Electronic permittivity, bulk modulus and birefringence across a set of crystals that contain tin

The table summarizes PBEsol results from Quantum ESPRESSO 7.5 for the electronic permittivity, bulk modulus and birefringence of 7 crystals that contain tin.

```json
[
  {"crystal": "Si4SnC5", "structure": "I-4", "electronic relative permittivity": 7.77, "bulk modulus (GPa)": 203, "birefringence, extraordinary less ordinary index": 0.014},
  {"crystal": "SiSnC2", "structure": "P-4m2", "electronic relative permittivity": 8.49, "bulk modulus (GPa)": 175, "birefringence, extraordinary less ordinary index": 0.043},
  {"crystal": "SiSn3C4", "structure": "P-43m", "electronic relative permittivity": 9.24, "bulk modulus (GPa)": 155, "birefringence, extraordinary less ordinary index": 0.000},
  {"crystal": "Mg2SiSnN4", "structure": "I-4", "electronic relative permittivity": 5.25, "bulk modulus (GPa)": 151, "birefringence, extraordinary less ordinary index": 0.089},
  {"crystal": "SnPb3F8", "structure": "Pm-3m", "electronic relative permittivity": 3.51, "bulk modulus (GPa)": 77, "birefringence, extraordinary less ordinary index": 0.000},
  {"crystal": "CsKSnF6", "structure": "P3m1", "electronic relative permittivity": 2.22, "bulk modulus (GPa)": 24, "birefringence, extraordinary less ordinary index": -0.015},
  {"crystal": "SnSiO4", "structure": "I-4", "electronic relative permittivity": 2.64, "bulk modulus (GPa)": 20, "birefringence, extraordinary less ordinary index": 0.018}
]
```

The bulk modulus spans from 20 GPa for SnSiO4 up to 203 GPa for Si4SnC5. Broadly, crystals with a higher electronic permittivity also tend to have a higher bulk modulus. Not every crystal follows this pattern. Compare SiSn3C4 and Si4SnC5, whose electronic permittivity values are 9.24 and 7.77, respectively. Although the electronic permittivity of SiSn3C4 is higher, its bulk modulus (155 GPa) is lower than that of Si4SnC5 (203 GPa).